For 9 crystals of space group R3 that contain sulfur, the longitudinal speed of sound and density were calculated with PET-OMAD-S. The program used was UPET. The table below shows the results.

```
crystal     longitudinal speed of sound (km/s)  density (g/cm³)
Pd4SeS7                                  4.583            5.895
Pd4Se5S3                                 4.144            6.889
Ag6BiPS6                                 2.845            6.093
Sn3TeSe3S2                               2.876            5.584
Ag6SbPS6                                 2.591            5.677
AlGaIn2S6                                5.332            4.377
AlGa2InS6                                5.587            4.198
Mg2ZrTiS6                                6.004            3.211
Zr3TeSe3S2                               3.209            5.177
```

Among these crystals, the longitudinal speed of sound ranges from 2.591 km/s for Ag6SbPS6 to 6.004 km/s for Mg2ZrTiS6. Crystals with a higher longitudinal speed of sound mostly have a lower density. This is a tendency, not a strict rule. Compare Pd4Se5S3 and Ag6SbPS6. Pd4Se5S3 has the higher longitudinal speed of sound, 4.144 km/s against 2.591 km/s. Its density, however, is higher: 6.889 g/cm³ against 5.677 g/cm³.